This table contains calculated values of lattice parameter c and density for 6 crystals of space group R3. All calculations were done in SIESTA using PBEsol+U.

| crystal | c (Å) | density (g/cm³) |
|---|---|---|
| HfNiBi2O6 | 14.0691 | 9.52 |
| NiPbBi2O6 | 14.2859 | 9.35 |
| NiSnBi2O6 | 13.9992 | 8.75 |
| ScFeBi2O6 | 14.0398 | 7.87 |
| Ti2MnNiO6 | 13.7430 | 4.83 |
| Ca2TiSnO6 | 15.0360 | 4.42 |

The lattice parameter c is largest for Ca2TiSnO6 (15.0360 Å) and smallest for Ti2MnNiO6 (13.7430 Å). Comparing the density with the lattice parameter c for these crystals gives no clear relation.

These results do not indicate whether every listed crystal can be made. Some of the crystals exist only on paper.